We calculated the formation energy and lattice parameter a of 14 crystals with the half-Heusler structure with SevenNet-l3i5, using SevenNet 0.13.0, and collect the values below. The mean atomic mass listed here is derived from the formula rather than calculated.

```
crystal  mean atomic mass (u)  formation energy (eV/atom)   a (Å)
TiPtGe                 105.19                      −0.891  5.9886
CaHF                    20.03                      −2.239  5.4706
MnCoS                   48.64                      −0.096  5.4368
TiNiSi                  44.88                      −0.791  5.5585
MnCoSe                  64.28                      −0.105  5.6282
MnPtSi                  92.70                      −0.330  5.8844
MnCoTe                  80.49                      −0.139  5.8647
ScAuSn                 120.21                      −0.757  6.5209
MnHgSi                  94.54                       0.431  6.2629
HfCoSi                  88.50                      −0.700  5.7925
DyPtBi                 188.85                      −1.044  6.7421
SrHF                    35.88                      −2.258  5.8136
VNiSi                   45.91                      −0.360  5.4742
CoMoSi                  60.99                      −0.305  5.5750
```

In most pairs of crystals, the one with the larger lattice parameter a also has the higher mean atomic mass. Compare SrHF and MnCoS: the lattice parameter a is 5.8136 Å for SrHF and 5.4368 Å for MnCoS, while the mean atomic mass is 35.88 u and 48.64 u. Against the tendency, the mean atomic mass of SrHF is lower. Crystals that contain platinum (3 in the table) reach a mean lattice parameter a of 6.2050 Å, compared with 5.7634 Å for the rest.